**Crystals of four elements: minimum optical phonon frequency, maximum zone-centre phonon frequency without LO shift and volume per atom**

This table contains 7 crystals of four elements. Their minimum optical phonon frequency, maximum zone-centre phonon frequency without LO shift and volume per atom were not taken from experiment but calculated with SevenNet-0 in SevenNet 0.13.0.

```
crystal             min. optical phonon at Γ (cm⁻¹)  max. phonon at Γ, no LO shift (cm⁻¹)  volume per atom (Å³)
Al3Ga2As2P3 (Cm)                               75.1                                 395.0                  21.8
Ti4CrFe2Pt (R3m)                               65.5                                 247.0                  13.8
La2AlInO6 (R-3)                                58.4                                 668.3                  12.8
InBiTeO2 (I4mm)                               -40.4                                 432.4                  19.6
Sr2ZrIrO6 (P4/mmm)                            -66.5                                 726.7                  13.8
Ca3Cu2HgO6 (P2/m)                            -107.1                                 796.5                  13.1
BaCa2Ti3O9 (Cmmm)                            -161.3                                 793.8                  12.2
```

For most crystals in the table, a larger volume per atom is accompanied by a higher minimum optical phonon frequency. Against this tendency, the minimum optical phonon frequency of Sr2ZrIrO6 (-66.5 cm⁻¹) is lower than that of La2AlInO6 (58.4 cm⁻¹), even though the volume per atom of Sr2ZrIrO6 (13.8 Å³) is larger than that of La2AlInO6 (12.8 Å³). At the upper end of the range of volume per atom lies Al3Ga2As2P3 with 21.8 Å³. At the lower end lies BaCa2Ti3O9 with 12.2 Å³. It should be understood that a negative frequency in the table represents an imaginary one. Such a mode shows that the structure, as given, is not stable.